# A look at phonon-limited resistivity at 300 K and electron mean free path at 300 K in crystals of two elements

Here are 12 crystals of two elements, each with its phonon-limited resistivity at 300 K and electron mean free path at 300 K. The numbers come from calculations with r2SCAN, run in the unnamed plane-wave code.

```
crystal            resistivity from phonons at 300 K (μΩ cm)  electron mean free path at 300 K (nm)
Mo3N (P6_322)                                             66                                    1.8
Sc2N (I4_1/amd)                                           97                                    2.4
PtRu2 (P-62m)                                             27                                    2.7
NiSe (NiAs type)                                          31                                    3.8
TiAl2 (Cmcm)                                              34                                    4.9
ScHf5 (P-62m)                                             37                                    5.2
IrRu2 (CdI2 type)                                          9                                    5.6
Cu3Ir (P6_3/mmc)                                          18                                    5.9
Nb3Cu2 (I4/mmm)                                           21                                    5.9
TaGe (P2_13)                                              20                                    8.5
AlAg5 (P-62m)                                              5                                   23.8
Ag3Au (P6_3/mmc)                                           3                                   34.3
```

The phonon-limited resistivity at 300 K spans a range from 3 μΩ cm for Ag3Au to 97 μΩ cm for Sc2N. As a rule, the phonon-limited resistivity at 300 K is lower where the electron mean free path at 300 K is longer. ScHf5 and PtRu2 break the pattern. The electron mean free path at 300 K of ScHf5, 5.2 nm, is longer than the 2.7 nm of PtRu2. Even so, its phonon-limited resistivity at 300 K is higher: 37 μΩ cm against 27 μΩ cm.